Values of elastic constant C13 and elastic constant C44 across crystals of space group P4/mmm

This table holds the elastic constant C13 and elastic constant C44 for 12 crystals of space group P4/mmm. None of it is measured: the numbers were computed with PET-OMat-S, using UPET 0.3.1.

```
crystal     C13 (GPa)  C44 (GPa)
Cs2MgPbBr6       9.46          5
BaZrGa6         35.45         35
HfZn2Ge         60.85         45
SrGaNO2         72.89         15
MnZn2Au         88.18         52
Ti2AlAg         88.74         78
AlInCo6N2      123.12         72
ZrHfTi2N4      131.18        110
Fe6SiGe        142.60        106
ZnPt           145.25         77
Ta2NbMo3       155.46         41
MnAlRu6        187.30        107
```

No crystal in the table has an elastic constant C44 above that of ZrHfTi2N4 (110 GPa) or below that of Cs2MgPbBr6 (5 GPa). If you sort by elastic constant C13, you will see the elastic constant C44 climb along with it for most of the crystals, though not for every one. An exception to watch for is Ta2NbMo3. Its elastic constant C13 of 155.46 GPa is above the 88.74 GPa of Ti2AlAg, and still its elastic constant C44 (41 GPa) is lower than that of Ti2AlAg (78 GPa). For the 3 entries that contain aluminium, the mean elastic constant C44 comes to 86 GPa. For all other entries it is 54 GPa.